## Current results on volume per atom, density of states near the Fermi level and formation energy for crystals that contain boron

I have now computed volume per atom, density of states near the Fermi level and formation energy for 17 crystals that contain boron with rev-vdW-DF2, running CP2K, and the results are collected in the following table. I list the mean atomic mass for reference. It comes from the chemical formula, not from the calculations.

```
crystal	mean atomic mass (u)	volume per atom (Å³)	DOS within 0.2 eV of the Fermi level (states/eV per atom)	formation energy (eV/atom)
TiB2 (P6/mmm)	23.2	8.499	0.1	-1.094
ScB2 (P6/mmm)	22.2	9.936	0.3	-0.899
LuB2 (P6/mmm)	65.5	10.999	0.3	-0.758
NbB2 (P6/mmm)	38.2	9.242	0.3	-0.754
HfTaB2 (P4/mmm)	95.3	12.854	0.3	-0.677
YB2 (P6/mmm)	36.8	12.056	0.3	-0.641
TiTaVB3 (Imm2)	52.0	11.084	0.3	-0.537
Al2BAsN2 (I-4m2)	28.0	12.315	0.3	-0.480
MgB2 (P6/mmm)	15.3	9.700	0.2	-0.067
AlBCS (P3m1)	20.5	12.063	0.3	0.066
InBSbN (P3m1)	65.3	17.942	0.1	0.142
AlBSeC (P3m1)	32.2	12.565	0.3	0.261
HgSiB2C (Pmn2_1)	52.5	13.777	0.1	0.465
AlBTeC (P3m1)	44.4	15.509	0.3	0.478
HgGeB2C (Pmn2_1)	61.4	14.959	0.2	0.555
HgSnB2C (Pmn2_1)	70.6	16.163	0.3	0.683
Al2B2SbN3 (P-6m2)	29.9	14.320	0.5	1.915
```

Al2B2SbN3 comes out with the highest formation energy in the table, 1.915 eV/atom, while the lowest formation energy, −1.094 eV/atom, belongs to TiB2. I see a general tendency for a higher formation energy to go with a larger volume per atom. The trend does not hold for MgB2 and HfTaB2. Although the formation energy of MgB2 is higher (−0.067 eV/atom compared with −0.677 eV/atom), its volume per atom of 9.700 Å³ is smaller than the 12.854 Å³ of HfTaB2. In the series HgSiB2C 0.465 eV/atom, HgGeB2C 0.555 eV/atom, HgSnB2C 0.683 eV/atom, only one element changes, moving down a group, and the formation energy rises at each step. The mean formation energy differs between the two groups, at 0.568 eV/atom for the 3 crystals that contain mercury and −0.218 eV/atom for all others.